Calculated with PBE in CP2K, the maximum atomic spin moment, density of states near the Fermi level and degree of spin polarisation near the Fermi level of 14 crystals of space group P4mm are collected in the table below. Unlike the other columns, the mean atomic mass is taken from the formula rather than calculated.

\begin{tabular}{lrrrr}
\hline
crystal & max. spin moment of an atom (μB) & DOS within 0.2 eV of the Fermi level (states/eV per atom) & degree of spin polarisation (\%) & mean atomic mass (u) \\
\hline
NbAlCoNi & 0.146 & 0.653 & 4.8 & 59.38 \\
AlCoCu2 & 0.409 & 0.485 & 11.0 & 53.25 \\
Al5Co2PtRu2 & 0.421 & 0.415 & 5.0 & 65.00 \\
CoNiSiGe & 0.501 & 0.568 & 33.9 & 54.59 \\
AlCoRuSn & 0.619 & 0.331 & 16.0 & 76.42 \\
NiBiSO2 & 0.723 & 0.617 & 9.3 & 66.35 \\
Al2CoNi2Ge & 0.724 & 0.482 & 7.1 & 50.49 \\
Ti4CoNiCu2 & 1.223 & 0.850 & 16.9 & 54.52 \\
Al2CoNi2Pt & 1.321 & 0.815 & 41.4 & 70.89 \\
Cd3CoNi3Ag & 1.870 & 0.912 & 53.6 & 85.01 \\
Fe2Cu2SbAs & 2.596 & 0.413 & 7.1 & 72.58 \\
Hf3CrC2N2 & 3.130 & 0.225 & 23.9 & 79.94 \\
MnBiSO2 & 3.967 & 0.138 & 100.0 & 65.60 \\
Mn2Ni3Pd3N2 & 4.609 & 0.646 & 45.3 & 63.32 \\
\hline
\end{tabular}

Crystals with a larger maximum atomic spin moment mostly have a higher degree of spin polarisation near the Fermi level as well, though not in every case. Against the tendency, Fe2Cu2SbAs shows a larger maximum atomic spin moment than CoNiSiGe (2.596 μB vs. 0.501 μB), while its degree of spin polarisation near the Fermi level is lower (7.1 % vs. 33.9 %). Of all entries, MnBiSO2 has the highest degree of spin polarisation near the Fermi level at 100.0 %, while NbAlCoNi has the lowest at 4.8 %.